The table lists 11 films with (110) faces that contain antimony with their surface energy, mean nearest-neighbour distance and work function. All values were calculated with PBEsol in VASP 6.6.1.

| crystal | crystal structure | film | surface energy (J/m²) | mean nearest-neighbour distance (Å) | work function (eV) |
|---|---|---|---|---|---|
| SnSb(110) | P4/mmm | 8.7 Å | 0.553 | 2.90 | 3.93 |
| LaSb2(110) | Cmce | 4.4 Å | 0.557 | 2.98 | 4.22 |
| CdAgSb(110) | half-Heusler | 9.3 Å | 0.591 | 2.80 | 4.40 |
| InSb(110) | Cmcm | 13.0 Å | 0.643 | 2.95 | 4.48 |
| MgCuSb(110) | half-Heusler | 4.4 Å | 0.827 | 2.55 | 3.78 |
| YSb(110) | rock salt | 13.0 Å | 1.166 | 3.02 | 4.00 |
| ScNi2Sb(110) | Heusler | 8.7 Å | 1.225 | 2.55 | 3.80 |
| NbSb2(110) | C2/m | 6.7 Å | 1.260 | 2.81 | 4.69 |
| YPtSb(110) | half-Heusler | 13.8 Å | 1.316 | 2.76 | 3.64 |
| MnNiSb(110) | half-Heusler | 10.3 Å | 1.440 | 2.47 | 4.52 |
| TaFeSb(110) | half-Heusler | 4.2 Å | 2.196 | 2.37 | 4.28 |

The mean nearest-neighbour distance is largest for YSb(110) (3.02 Å) and smallest for TaFeSb(110) (2.37 Å). As a rule, the mean nearest-neighbour distance is smaller where the surface energy is higher. The rule does not always hold. SnSb(110) and YSb(110) are a counterexample. With 1.166 J/m² against 0.553 J/m², YSb(110) has the higher surface energy. But its mean nearest-neighbour distance is larger: 3.02 Å, against 2.90 Å for SnSb(110).